# Crystals of space group C222, with volume per atom, lattice parameter b and density

Below are 7 crystals of space group C222, each with its volume per atom, lattice parameter b and density as calculated with PBE+U in SIESTA 5.4.2.

| crystal | volume per atom (Å³) | b (Å) | density (g/cm³) |
|---|---|---|---|
| ZrHf3O8 | 14.393 | 10.6757 | 7.26 |
| ZrHf2TiO8 | 13.846 | 10.4593 | 6.24 |
| ZrTi3O8 | 12.741 | 10.0193 | 3.94 |
| Ti2SnO6 | 21.730 | 10.3029 | 2.64 |
| Ti2GeO6 | 19.636 | 9.7969 | 2.48 |
| Ti2CO6 | 15.767 | 8.8232 | 2.38 |
| TiSi2O6 | 16.189 | 9.0659 | 2.28 |

The lattice parameter b ranges from 8.8232 Å for Ti2CO6 up to 10.6757 Å for ZrHf3O8. Crystals with a higher density mostly have a larger lattice parameter b too. Ti2SnO6 and ZrTi3O8 are one counterexample. The density of ZrTi3O8 (3.94 g/cm³) is higher than that of Ti2SnO6 (2.64 g/cm³), but the lattice parameter b of ZrTi3O8 (10.0193 Å) is smaller than that of Ti2SnO6 (10.3029 Å). Averaged over the 3 crystals that contain zirconium, the lattice parameter b is 10.3848 Å. Over the remaining ones it is 9.4972 Å.